**Young's modulus and longitudinal speed of sound for crystals of three elements: calculated values**

For 10 crystals of three elements, we calculated Young's modulus and longitudinal speed of sound with SevenNet-0 as implemented in SevenNet, and the results are collected below.

| crystal | Young's modulus (GPa) | longitudinal speed of sound (km/s) |
|---|---|---|
| GaInSb2 (F-43m) | 34 | 3.157 |
| ScHgF4 (R-3m) | 32 | 3.806 |
| AlW2Mo3 (Pm) | 61 | 4.814 |
| Li3AgO3 (P4_2/mnm) | 80 | 5.324 |
| Mg5SnO6 (Cm) | 88 | 5.864 |
| ZnGeO3 (R-3) | 100 | 5.937 |
| GaAlP2 (R3m) | 78 | 6.080 |
| Zn2Ga2O5 (P6_3/mmc) | 124 | 6.174 |
| Si10GeSn (Cm) | 99 | 6.533 |
| Sc5InO9 (Cm) | 146 | 6.713 |

As a rule, crystals with a higher Young's modulus here also have a higher longitudinal speed of sound, though not every pair follows it. Look at Mg5SnO6 and GaAlP2 to see that the rule is not strict: Mg5SnO6 has a higher Young's modulus (88 GPa against 78 GPa), but a lower longitudinal speed of sound (5.864 km/s against 6.080 km/s). The longitudinal speed of sound runs from 3.157 km/s for GaInSb2 up to 6.713 km/s for Sc5InO9. If we split the table, the 5 crystals that contain oxygen average 6.002 km/s in longitudinal speed of sound, the remaining ones 4.878 km/s.